**Lattice parameters a for a set of crystals of space group Pc that contain oxygen**

Here are calculated values for 10 crystals of space group Pc that contain oxygen, covering lattice parameters a, obtained with LDA using VASP. The mean atomic mass does not depend on the calculations at all, as it is fixed by the formula.

| crystal | mean atomic mass (u) | a (Å) |
|---|---|---|
| LuTaO4 | 69.99 | 5.087 |
| ZrHfO4 | 55.62 | 5.065 |
| HfGeO4 | 52.52 | 4.804 |
| HfTiO4 | 48.39 | 4.891 |
| ScTaO4 | 48.32 | 4.965 |
| SrCaZnWO6 | 47.29 | 5.451 |
| TaAlO4 | 45.32 | 4.730 |
| SnSiO4 | 35.13 | 5.461 |
| ZrTiO4 | 33.85 | 4.916 |
| SiGeO4 | 27.45 | 4.975 |

Of all the entries, SnSiO4 shows the largest lattice parameter a (5.461 Å) and TaAlO4 the smallest (4.730 Å). Sorting by lattice parameter a tells little about the mean atomic mass here, as the two do not appear to be related. For ScTaO4 and SiGeO4 the lattice parameter a is practically the same (4.965 Å and 4.975 Å), whereas the mean atomic mass comes out at 48.32 u and 27.45 u respectively.